This table holds calculated values of the change in volume per atom and distance to the site's neighbours for 11 point defects in crystals that contain germanium, obtained with HSE06 in the unnamed code.

| crystal | crystal structure | defect | change in volume (%) | mean distance to neighbours (Å) |
|---|---|---|---|---|
| Ge | P6_3/mmc | B-doped, cell of 48 atoms | -2.132 | 2.14 |
| Pt2Ge | P-62m | 8.33% Pd | -0.331 | 2.72 |
| TaGe2 | P6_222 | Ga-doped, cell of 27 atoms | -0.083 | 2.78 |
| Zr5Ge3 | P6_3/mcm | 10% Ta | -1.763 | 3.21 |
| Si4GeC2 | R3m | Sn-doped, cell of 42 atoms | 1.063 | 2.45 |
| GeO2 | Pbcn | Ni-doped, cell of 24 atoms | -0.830 | 1.86 |
| CaGe2O5 | P-1 | 10% Se | 8.672 | 2.38 |
| Ni2Ge | P6_3/mmc | Au-doped, cell of 36 atoms | 2.171 | 2.68 |
| CaNiGe | P4/nmm | In-doped, cell of 24 atoms | 2.522 | 2.69 |
| V3Ge | Pm-3n | 4.17% Mo | 0.437 | 2.76 |
| Cu3Ge | P6_3/mmc | Li-doped, cell of 24 atoms | 0.102 | 2.63 |

We find no clear connection between the change in volume per atom and the distance to the site's neighbours of these crystals. The change in volume per atom is largest for CaGe2O5 with 10% Se, at 8.672 %, and smallest for B-doped Ge, at -2.132 %.